Calculations with rVV10 in VASP gave the band gaps of 10 crystals that contain magnesium. The table shows the results. All structures were first relaxed with PBEsol. The calculations here used those structures. The mean atomic mass is not a calculated result. It follows from the formula.

| crystal | band gap (eV) | mean atomic mass (u) |
|---|---|---|
| MgZnSn2O6 (R3) | 1.9 | 42.3 |
| Mg2SiSnN4 (Pc) | 2.2 | 31.4 |
| MgF2 (rutile) | 6.7 | 20.8 |
| Mg4Si2GeSnN8 (P1) | 2.7 | 28.5 |
| MgS2 (R-3m) | 1.0 | 29.5 |
| Mg2SnO4 (spinel) | 2.0 | 33.0 |
| MgSc2Se4 (spinel) | 1.0 | 61.4 |
| Mg2CdO3 (Immm) | 1.7 | 34.8 |
| MgAuPd6 (P4/mmm) | 0.0 | 107.5 |
| Mg2HfTiO6 (P4mm) | 2.5 | 37.1 |

The mean atomic mass tends to fall as the band gap rises. When the band gap is larger, the mean atomic mass is mostly lower. Mg2HfTiO6 and MgS2 go against this trend. Mg2HfTiO6 has the larger band gap of the two, 2.5 eV against 1.0 eV. Yet its mean atomic mass is higher: 37.1 u against 29.5 u. Of all crystals here, MgF2 has the largest band gap, with 6.7 eV. At the other end is MgAuPd6, with 0.0 eV.